### Calculated volume per atom and phonon-limited resistivity at 300 K across crystals that contain scandium

For 7 crystals that contain scandium, the volume per atom and phonon-limited resistivity at 300 K listed here were calculated with PBEsol, using the unnamed plane-wave code.

| crystal | structure | volume per atom (Å³) | resistivity from phonons at 300 K (μΩ cm) |
|---|---|---|---|
| ScRuGe | P-62m | 15.8 | 68.5 |
| Sc3AlO | Pm-3m | 16.3 | 26.9 |
| ScGa3 | Cu3Au type | 16.6 | 12.2 |
| ScP | P6_3/mmc | 18.4 | 18.6 |
| ScSe | NiAs type | 19.9 | 35.0 |
| Sc6O | P-31m | 20.1 | 56.2 |
| La3ScN | Pm-3m | 26.3 | 40.1 |

Here the volume per atom and the phonon-limited resistivity at 300 K appear to vary independently of each other. The volume per atom ranges from 15.8 Å³ for ScRuGe to 26.3 Å³ for La3ScN.